Table of density of states near the Fermi level and mean nearest-neighbour distance for films that contain platinum

Table 1 lists the density of states near the Fermi level and mean nearest-neighbour distance of 9 films that contain platinum. I calculated all values with PBEsol in SIESTA.

| crystal | crystal structure | film | DOS within 0.2 eV of the Fermi level (states/eV per atom) | mean nearest-neighbour distance (Å) |
|---|---|---|---|---|
| YPt(010) | Pnma | 9.0 Å | 0.571 | 2.8299 |
| LaMgPt2(111) | – | 9 Å, Pt at the surface | 0.642 | 2.7673 |
| In2Pt(111) | antifluorite | 3.7 Å | 0.696 | 2.7454 |
| PtSn(11-20) | NiAs type | 6.2 Å | 0.409 | 2.6936 |
| Ni2PtSn(110) | – | 8 Å, Sn at the surface | 1.095 | 2.5746 |
| NiPt2Te3(100) | – | 8 Å, Te at the surface | 0.541 | 2.5145 |
| TiPtSi2(100) | Pmn2_1 | 8.0 Å | 0.523 | 2.5013 |
| PdPtSi(100) | I-4m2 | 10.1 Å | 0.374 | 2.4194 |
| NiPtSi2(110) | P4mm | 4.6 Å | 0.261 | 2.3416 |

As a rule, though not without exception, a crystal with a larger mean nearest-neighbour distance also has a higher density of states near the Fermi level here. The trend breaks down for YPt(010) relative to Ni2PtSn(110). Its mean nearest-neighbour distance is larger, at 2.8299 Å against 2.5746 Å, but its density of states near the Fermi level is lower, at 0.571 states/eV per atom against 1.095 states/eV per atom. A further exception is found for PtSn(11-20) and NiPt2Te3(100): PtSn(11-20) has the larger mean nearest-neighbour distance (2.6936 Å against 2.5145 Å), yet its density of states near the Fermi level of 0.409 states/eV per atom is lower than the 0.541 states/eV per atom of NiPt2Te3(100). The density of states near the Fermi level ranges from 0.261 states/eV per atom for NiPtSi2(110) to 1.095 states/eV per atom for Ni2PtSn(110).